**Calculated formation energy, lattice parameter a and elastic constant C11 for crystals of space group P-4m2 that contain antimony**

I ran 7 crystals of space group P-4m2 that contain antimony through UPET at the PET-MAD-S 1.6 level. The table gives their formation energy, lattice parameter a and elastic constant C11.

| crystal | formation energy (eV/atom) | a (Å) | C11 (GPa) |
|---|---|---|---|
| In3AgSb2Te2 | −0.30 | 4.598 | 69.5 |
| In4Sb3As | −0.26 | 4.541 | 82.0 |
| In4Sb3P | −0.24 | 4.501 | 83.2 |
| Ag2Au2PdSb | 0.15 | 4.140 | 84.0 |
| In4Sb3N | 0.03 | 4.312 | 86.1 |
| La2CuPdSb4 | −0.90 | 4.433 | 104.3 |
| Y2CuAuSb4 | −0.70 | 4.339 | 116.7 |

The highest elastic constant C11 in the table belongs to Y2CuAuSb4 (116.7 GPa). The lowest belongs to In3AgSb2Te2 (69.5 GPa). If you sort by elastic constant C11, the lattice parameter a mostly drops as you go. A higher elastic constant C11 tends to mean a smaller lattice parameter a. Ag2Au2PdSb and La2CuPdSb4 are a counterexample. With 104.3 GPa against 84.0 GPa, La2CuPdSb4 has the higher elastic constant C11. But its lattice parameter a is larger: 4.433 Å, against 4.140 Å for Ag2Au2PdSb. Look at In4Sb3N 86.1 GPa, In4Sb3P 83.2 GPa, In4Sb3As 82.0 GPa. One element goes down its group, and the elastic constant C11 goes down every time.